# Table of formation energy, density and effective electron mass, crystals that contain scandium

The table lists 17 crystals that contain scandium with their formation energy, density and effective electron mass, calculated with vdW-DF-C09 in SIESTA.

```
crystal              formation energy (eV/atom)  density (g/cm³)  electron mass (mₑ)
ScGe2SbS5 (P3m1)                         -0.932              4.1                 0.7
ScAlBi2O6 (R3)                           -2.312              7.4                 1.2
ScAlIn2O6 (R3)                           -2.610              5.7                 0.3
ScSb3Te5Se (Pm)                          -0.455              6.1                 0.2
LiScO2 (P6_3/mmc)                        -3.100              2.8                 0.6
MgSc2SiO6 (P-6m2)                        -3.215              3.7                 0.6
LaScO3 (P-6m2)                           -3.395              4.2                 0.5
La2ScAlO6 (R-3)                          -3.756              6.2                 2.0
Sc2Zn2S5 (P-3m1)                         -1.620              3.8                 0.4
LaYScAlO6 (R3)                           -3.736              5.6                 1.7
ScGe2SbSe5 (P3m1)                        -0.708              5.4                 0.6
Sc2GeSb2Se7 (P-3m1)                      -0.894              5.3                 0.3
Y2ScAlO6 (R-3)                           -3.735              5.1                 0.8
Sc2Se3 (R-3m)                            -1.789              4.6                 0.6
ScTaO4 (Pc)                              -3.504              7.5                 1.3
ScGe2SbTe5 (P3m1)                        -0.438              6.0                 0.2
ScGa5N6 (Cm)                             -0.997              5.5                 0.2
```

In the series ScGe2SbS5 0.7 mₑ, ScGe2SbSe5 0.6 mₑ, ScGe2SbTe5 0.2 mₑ, one element is replaced by the next one down its group, and the effective electron mass falls at each step. The effective electron mass and the formation energy tend to move in opposite directions. Against the tendency, the formation energy of ScGe2SbS5 is higher than that of ScAlIn2O6 (-0.932 eV/atom against -2.610 eV/atom), although ScGe2SbS5 has the larger effective electron mass (0.7 mₑ against 0.3 mₑ). ScAlBi2O6 and LaScO3 likewise depart from the tendency. The effective electron mass of ScAlBi2O6 is larger (1.2 mₑ against 0.5 mₑ), but its formation energy, at -2.312 eV/atom, is higher than the -3.395 eV/atom of LaScO3. Mean effective electron mass: 1.4 mₑ for the 3 crystals that contain lanthanum, 0.6 mₑ for all others.